Log entry: net spin moments per atom of crystals of space group P-3m1 that contain sulfur

For 8 crystals of space group P-3m1 that contain sulfur I ran PBE calculations in SIESTA 5.4.2 to get the net spin moments per atom. The values are in the table. I used structures relaxed beforehand with PBE+D3(BJ). Mean atomic masses follow from the formulas alone.

```
crystal   mean atomic mass (u)  net moment per atom (μB)
TiVS4                       38                      0.13
ZrVS4                       45                      0.17
VMoS4                       46                      0.14
VSnS4                       50                      0.11
HfVS4                       60                      0.17
VWS4                        61                      0.14
ZrVSe2S2                    61                      0.18
VReS4                       61                      0.12
```

ZrVSe2S2 has the largest net spin moment per atom in the table (0.18 μB), and VSnS4 has the smallest net spin moment per atom (0.11 μB). I find no clear relation between the net spin moment per atom and the mean atomic mass in this table.